Listed below are 16 single layers together with their effective hole mass and effective electron mass. The values come from LAK calculations performed in VASP.

| crystal | hole mass (mₑ) | electron mass (mₑ) |
|---|---|---|
| MgSn3O4 | 7.58 | 1.5 |
| MoO3 | 1.23 | 0.8 |
| AlInO3 | 4.93 | 0.5 |
| ScSbSe3 | 0.46 | 0.4 |
| W3MoO8 | 0.79 | 0.4 |
| W3MoSe8 | 0.46 | 0.4 |
| SnS2 | 0.94 | 0.4 |
| W3MoS8 | 2.28 | 0.3 |
| W3MoTe8 | 0.43 | 0.3 |
| GeSe | 1.72 | 0.3 |
| GeS2 | 0.76 | 0.3 |
| SrBiO2F | 0.52 | 0.2 |
| SrBiSe2F | 0.13 | 0.1 |
| SrBiS2F | 0.14 | 0.1 |
| Bi2TeSeS | 0.29 | 0.1 |
| BiSb5Te9 | 0.50 | 0.1 |

Crystals with a larger effective electron mass tend to have a larger effective hole mass as well, although the trend is not without exceptions. A case that does not fit is the comparison of ScSbSe3 (effective electron mass 0.4 mₑ, effective hole mass 0.46 mₑ) with W3MoS8 (effective electron mass 0.3 mₑ, effective hole mass 2.28 mₑ), where the larger effective electron mass is accompanied by a smaller effective hole mass. Averaged over the 5 crystals that contain oxygen, the effective hole mass is 3.01 mₑ. The remaining crystals average 0.74 mₑ.